**Mean nearest-neighbour distance, band gap and formation energy, calculated for crystals of three elements**

For each of 6 crystals of three elements, the table gives the mean nearest-neighbour distance, band gap and formation energy as calculated with PBE in VASP.

```
crystal           mean nearest-neighbour distance (Å)  band gap (eV)  formation energy (eV/atom)
NbTlS3 (Pnma)                                    2.52          0.557                      -0.756
AlGa3Se6 (Cm)                                    2.46          0.700                      -0.552
Si2GeSn (Pm)                                     2.45          0.000                       0.089
Ga2TeS2 (I4_1md)                                 2.38          1.999                      -0.566
Ni6Si5Ge (Pmm2)                                  2.34          0.000                      -0.403
TiGe3O8 (Immm)                                   1.91          1.589                      -1.947
```

As a tendency, a larger band gap goes with a lower formation energy. AlGa3Se6 and NbTlS3 run against this: AlGa3Se6 has the larger band gap (0.700 eV against 0.557 eV), yet its formation energy is higher, -0.552 eV/atom against -0.756 eV/atom.